Table of electron affinity and minimum direct gap for films that contain oxygen

VASP 6.6.1 was used to calculate the electron affinity and minimum direct gap of 11 films that contain oxygen with r2SCAN, and the results were entered in the table.

```json
[
  {"crystal": "PbO2(010)", "crystal structure": "Pbcn", "film": "8.9 Å", "electron affinity (eV)": 7.05, "minimum direct gap (eV)": 0.6},
  {"crystal": "ZnCdO2(11-20)", "crystal structure": "P3m1", "film": "8.4 Å", "electron affinity (eV)": 4.73, "minimum direct gap (eV)": 1.1},
  {"crystal": "TiSiO4(010)", "crystal structure": "Cmmm", "film": "15.7 Å", "electron affinity (eV)": 6.55, "minimum direct gap (eV)": 1.3},
  {"crystal": "MgZn3Cd2O6(10-10)", "crystal structure": "P31m", "film": "10.2 Å", "electron affinity (eV)": 4.36, "minimum direct gap (eV)": 1.5},
  {"crystal": "LaLuY2O6(010)", "crystal structure": "Cm", "film": "5.5 Å", "electron affinity (eV)": 1.26, "minimum direct gap (eV)": 2.9},
  {"crystal": "TiWO5(100)", "crystal structure": "Pmn2_1", "film": "3.8 Å", "electron affinity (eV)": 4.14, "minimum direct gap (eV)": 3.1},
  {"crystal": "BSbO4(100)", "crystal structure": "I-4", "film": "12.0 Å", "electron affinity (eV)": 3.82, "minimum direct gap (eV)": 3.1},
  {"crystal": "La3LuO6(010)", "crystal structure": "Cm", "film": "7.7 Å", "electron affinity (eV)": 0.98, "minimum direct gap (eV)": 3.2},
  {"crystal": "Y2ScAlO6(11-20)", "crystal structure": "P-6m2", "film": "7.1 Å", "electron affinity (eV)": 1.61, "minimum direct gap (eV)": 3.7},
  {"crystal": "ZrTiO4(110)", "crystal structure": "C2/m", "film": "11.0 Å", "electron affinity (eV)": 3.63, "minimum direct gap (eV)": 3.7},
  {"crystal": "LiScO2(001)", "crystal structure": "P4_12_12", "film": "8.2 Å", "electron affinity (eV)": 1.32, "minimum direct gap (eV)": 3.9}
]
```

The minimum direct gap ranged from 0.6 eV for PbO2(010) to 3.9 eV for LiScO2(001). A larger electron affinity mostly went together with a smaller minimum direct gap. The tendency did not hold for ZrTiO4(110) and LaLuY2O6(010). With a larger electron affinity (3.63 eV against 1.26 eV), ZrTiO4(110) nevertheless had the larger minimum direct gap of the two (3.7 eV against 2.9 eV).